This table holds the calculated heat capacity at 300 K, Young's modulus and entropy at 298 K of 7 crystals that contain sodium. The calculations were done in VASP at the PBE level. The mean atomic mass in the table is not a calculated result. It follows directly from the formula.

| crystal | isobaric heat capacity at 300 K (J/(K·mol of atoms)) | Young's modulus (GPa) | mean atomic mass (u) | entropy at 298 K (J/(K·mol of atoms)) |
|---|---|---|---|---|
| Na2O (antifluorite) | 23 | 74.49 | 20.66 | 26 |
| NaF (rock salt) | 24 | 74.12 | 20.99 | 27 |
| Na2S (antifluorite) | 24 | 44.62 | 26.01 | 32 |
| NaLi3 (Fm-3m) | 25 | 10.43 | 10.95 | 34 |
| KNa3F4 (Pm-3m) | 25 | 59.32 | 23.01 | 32 |
| KNa3Cl4 (Pm-3m) | 26 | 31.54 | 31.23 | 41 |
| NaI (rock salt) | 27 | 21.76 | 74.95 | 50 |

In most cases, the crystal with the higher heat capacity at 300 K also has the higher entropy at 298 K. NaI has the highest heat capacity at 300 K of all entries (27 J/(K·mol of atoms)), while Na2O has the lowest (23 J/(K·mol of atoms)).